For 13 crystals that contain oxygen, volume per atom, elastic constant C33, longitudinal speed of sound and maximum zone-centre phonon frequency without LO shift were calculated with MACE-MPA-0, using MACE 0.3.16. The results are tabulated below.

```
crystal,structure,volume per atom (Å³),C33 (GPa),longitudinal speed of sound (km/s),"max. phonon at Γ, no LO shift (cm⁻¹)"
LiAgBi2O6,R3,13.57,115,4.0,476.4
La3Ti2AlO9,P4/mmm,11.97,316,7.2,659.7
Mg4ZnO5,I4/m,9.74,258,8.4,491.6
TiSiO4,P-42_1m,9.21,577,10.4,861.0
ZrHf2SnO8,R3m,11.10,291,6.5,608.7
CsBiO2,R-3m,20.65,97,3.7,337.1
TiAlBi2O6,R3,12.06,148,4.6,593.7
La2FeBiO6,P-6m2,16.44,159,5.2,664.6
AlGa3Ag4O8,P-3m1,12.28,425,5.7,647.6
YCuSeO,R3m,18.27,78,4.3,347.8
MnCdO2,R-3m,12.64,213,5.7,442.1
Cs2Rb2Br2O,I4/mmm,41.50,30,2.4,244.2
Ba4SrO5,I4/m,20.99,120,4.5,284.9
```

As a rule, the elastic constant C33 is higher in crystals whose longitudinal speed of sound is higher. An exception: Mg4ZnO5 has a higher longitudinal speed of sound than AlGa3Ag4O8 (8.4 km/s, 5.7 km/s), while its elastic constant C33 of 258 GPa is lower than the 425 GPa of AlGa3Ag4O8. The 3 crystals that contain titanium have a mean longitudinal speed of sound of 7.4 km/s. The others average 5.0 km/s.